The data set covers 12 point defects in crystals that contain fluorine. Their outward shift of the neighbours and maximum shift of a host atom are computed values, from SevenNet-0+D3(BJ) calculations run in SevenNet.

| crystal | crystal structure | defect | mean outward shift of neighbours (Å) | max. shift of a host atom (Å) |
|---|---|---|---|---|
| RbBe2BO3F2 | R32 | F vacancy, cell of 35 atoms | 0.47 | 0.468 |
| Li2MnF6 | P4_2/mnm | F vacancy (site 1 of 2), cell of 35 atoms | 0.23 | 0.354 |
| SrZnSbF | P4/nmm | Sr vacancy, cell of 31 atoms | 0.27 | 0.270 |
| VF2 | P4_2/mnm | V vacancy, cell of 23 atoms | 0.15 | 0.188 |
| CsKF2 | P4/mmm | Cs vacancy, cell of 31 atoms | 0.05 | 0.180 |
| CdF2 | fluorite | F vacancy, cell of 23 atoms | 0.06 | 0.175 |
| LiHF2 | R-3m | H vacancy, −2% biaxial strain in the (0001) plane, cell of 31 atoms | 0.15 | 0.149 |
| NaF | rock salt | Na vacancy, cell of 31 atoms | 0.13 | 0.129 |
| Cs2MnF6 | Fm-3m | Cs vacancy, cell of 35 atoms | 0.11 | 0.116 |
| LiF | I4/mmm | Li vacancy, +0.5% biaxial strain in the (001) plane, cell of 31 atoms | 0.09 | 0.097 |
| LaOF | P4/nmm | F vacancy, cell of 23 atoms | −0.03 | 0.076 |
| Mg3ZnF8 | Pmmm | Zn-on-Mg antisite (site 2 of 3), cell of 36 atoms | 0.04 | 0.045 |

In most cases, the entries with a larger maximum shift of a host atom are also those with a larger outward shift of the neighbours. One counter-example is the Cs vacancy in CsKF2, whose maximum shift of a host atom of 0.180 Å is larger than the 0.129 Å of the Na vacancy in NaF. Even so, its outward shift of the neighbours is smaller, at 0.05 Å compared with 0.13 Å. The F vacancy in CdF2 is a further exception: its maximum shift of a host atom of 0.175 Å is larger than the 0.116 Å of the Cs vacancy in Cs2MnF6, yet its outward shift of the neighbours of 0.06 Å is smaller than that of the Cs vacancy in Cs2MnF6 (0.11 Å). Of the crystals listed, the Zn-on-Mg antisite in Mg3ZnF8 has the smallest maximum shift of a host atom (0.045 Å) and the F vacancy in RbBe2BO3F2 the largest (0.468 Å).